**Elastic constant C11 and maximum zone-centre phonon frequency without LO shift of crystals that contain magnesium**

The table lists elastic constant C11 and maximum zone-centre phonon frequency without LO shift for 12 crystals that contain magnesium, calculated with LDA in VASP 6.6.1.

```
crystal         structure  C11 (GPa)  max. phonon at Γ, no LO shift (cm⁻¹)
MgTiO3                R-3        355                                 718.1
MgSnO3                R-3        312                                 632.9
Mg2VO4             spinel        269                                 780.3
MgZn2CdO4            P3m1        181                                 623.1
MgZrInIr            F-43m        179                                 297.0
MgZnSe2            P6_3mc         90                                 334.5
Mg2Sn        antifluorite         81                                 221.2
Mg2CdCu           Heusler         81                                 249.3
Mg2CdHg2Te5         I-4m2         67                                 278.0
Mg2AsI               P3m1         60                                 348.6
Li2MgIn           Heusler         50                                 346.7
MgTe          zinc blende         48                                 245.2
```

Mg2VO4 has the highest maximum zone-centre phonon frequency without LO shift in the table, 780.3 cm⁻¹. The lowest maximum zone-centre phonon frequency without LO shift, 221.2 cm⁻¹, belongs to Mg2Sn. The elastic constant C11 and the maximum zone-centre phonon frequency without LO shift largely follow each other: a higher elastic constant C11 usually comes with a higher maximum zone-centre phonon frequency without LO shift. Mg2Sn departs from this. Its elastic constant C11 is higher than that of Li2MgIn (81 GPa against 50 GPa), yet its maximum zone-centre phonon frequency without LO shift is lower (221.2 cm⁻¹ against 346.7 cm⁻¹). The 4 crystals that contain oxygen have a mean maximum zone-centre phonon frequency without LO shift of 688.6 cm⁻¹, the others one of 290.1 cm⁻¹. For MgZn2CdO4 and MgZrInIr, the elastic constant C11 is nearly equal (181 GPa, 179 GPa), whereas the maximum zone-centre phonon frequency without LO shift is clearly not (623.1 cm⁻¹, 297.0 cm⁻¹).